# Table of minimum direct gaps: crystals that contain rubidium

The minimum direct gaps below were calculated for 11 crystals that contain rubidium with PBEsol, using Quantum ESPRESSO 7.5. Mean atomic mass comes from the formula, not from the calculations.

```
crystal     structure  mean atomic mass (u)  minimum direct gap (eV)
RbKBi2F8         P2/m                 57.88                    4.632
RbHfCu3Se4      P-43m                 85.61                    1.267
Rb3I2Br        P4/mmm                 98.35                    3.530
RbK2Cl3        I4/mmm                 45.00                    4.999
CsRbClF        P4/mmm                 68.21                    4.505
Rb2CdPbF6      P4/mmm                 60.45                    3.391
Rb2NaInF6       Fm-3m                 42.27                    5.484
CsRbBa2Cl6     P4/mmm                 70.57                    4.564
Rb2Sn2O3         R-3m                 65.19                    0.953
Rb2CdPbI6      P4/mmm                125.19                    1.495
RbYCdAs2       Cmc2_1                 87.33                    0.809
```

The minimum direct gap is mostly smaller where the mean atomic mass is higher. Against this tendency, the mean atomic mass of Rb3I2Br exceeds that of Rb2Sn2O3 (98.35 u against 65.19 u), while its minimum direct gap is larger: 3.530 eV against 0.953 eV. For the 3 crystals that contain chlorine, the mean minimum direct gap comes to 4.689 eV. The remaining crystals give 2.695 eV.